Point defects in crystals that contain nitrogen, change in volume per atom, maximum gap near the Fermi level and distance to the site's neighbours

For 10 point defects in crystals that contain nitrogen I calculated the change in volume per atom, maximum gap near the Fermi level and distance to the site's neighbours with PBEsol, running the calculations in VASP 6.6.1. The table lists the results.

```json
[
  {"crystal": "ScAl2GaN4", "crystal structure": "P-42m", "defect": "Pb-doped, cell of 32 atoms", "change in volume (%)": 3.945, "max. gap near the Fermi level (eV)": 1.568, "mean distance to neighbours (Å)": 2.30},
  {"crystal": "YN", "crystal structure": "rock salt", "defect": "Ti-doped, cell of 32 atoms", "change in volume (%)": -2.309, "max. gap near the Fermi level (eV)": 0.224, "mean distance to neighbours (Å)": 2.28},
  {"crystal": "NbNO", "crystal structure": "P2_1/c", "defect": "F-doped, cell of 24 atoms", "change in volume (%)": 0.525, "max. gap near the Fermi level (eV)": 1.558, "mean distance to neighbours (Å)": 2.17},
  {"crystal": "Sc3InN4", "crystal structure": "I4/mmm", "defect": "Si-doped, cell of 32 atoms", "change in volume (%)": -2.448, "max. gap near the Fermi level (eV)": 0.488, "mean distance to neighbours (Å)": 2.09},
  {"crystal": "SiGe5N8", "crystal structure": "I-4", "defect": "Sb-doped, cell of 28 atoms", "change in volume (%)": 3.529, "max. gap near the Fermi level (eV)": 1.157, "mean distance to neighbours (Å)": 2.08},
  {"crystal": "AlGa2N3", "crystal structure": "Cm", "defect": "16.7% C", "change in volume (%)": 2.041, "max. gap near the Fermi level (eV)": 1.358, "mean distance to neighbours (Å)": 2.00},
  {"crystal": "AlN", "crystal structure": "wurtzite", "defect": "25% C, −0.5% biaxial strain in the (0001) plane", "change in volume (%)": 4.332, "max. gap near the Fermi level (eV)": 2.147, "mean distance to neighbours (Å)": 2.00},
  {"crystal": "Si5GeN8", "crystal structure": "I-4", "defect": "C-doped, cell of 28 atoms", "change in volume (%)": 1.153, "max. gap near the Fermi level (eV)": 2.184, "mean distance to neighbours (Å)": 1.84},
  {"crystal": "SrSi6N8", "crystal structure": "Imm2", "defect": "6.25% C", "change in volume (%)": 0.867, "max. gap near the Fermi level (eV)": 1.865, "mean distance to neighbours (Å)": 1.78},
  {"crystal": "AlBN2", "crystal structure": "C222", "defect": "12.5% Si, +3% biaxial strain in the (110) plane", "change in volume (%)": 1.847, "max. gap near the Fermi level (eV)": 2.461, "mean distance to neighbours (Å)": 1.77}
]
```

I see a tendency for crystals with a larger maximum gap near the Fermi level to have a smaller distance to the site's neighbours, with some exceptions. Against this tendency, the distance to the site's neighbours of Pb-doped ScAl2GaN4 (2.30 Å) is larger than that of Si-doped Sc3InN4 (2.09 Å), although Pb-doped ScAl2GaN4 has a larger maximum gap near the Fermi level (1.568 eV against 0.488 eV). For the 3 crystals that contain silicon, the distance to the site's neighbours averages 1.90 Å, against 2.09 Å for the remaining ones. Of all the crystals here, Pb-doped ScAl2GaN4 has the largest distance to the site's neighbours (2.30 Å) and AlBN2 with 12.5% Si the smallest distance to the site's neighbours (1.77 Å).